This table contains calculated effective electron mass and effective hole mass for 6 crystals of space group P-4m2. Method: r2SCAN+D3(BJ). Code: GPAW 26.7.0. Crystal structures were relaxed beforehand with PBEsol. The mean atomic mass is fixed by the formula and does not depend on the calculations.

| crystal | mean atomic mass (u) | electron mass (mₑ) | hole mass (mₑ) |
|---|---|---|---|
| GaBP2 | 35.6 | 0.256 | 0.2 |
| Al4Bi2SbAs | 90.3 | 0.078 | 0.1 |
| ZnCd3S4 | 66.4 | 0.166 | 0.4 |
| Al2BiAs | 84.5 | 0.080 | 0.1 |
| MgCd3S4 | 61.2 | 0.198 | 0.5 |
| Cd3HgS4 | 83.3 | 0.122 | 0.3 |

The effective electron mass ranges from 0.078 mₑ for Al4Bi2SbAs to 0.256 mₑ for GaBP2. Sorting the table by mean atomic mass yields precisely the reverse of the order by effective electron mass.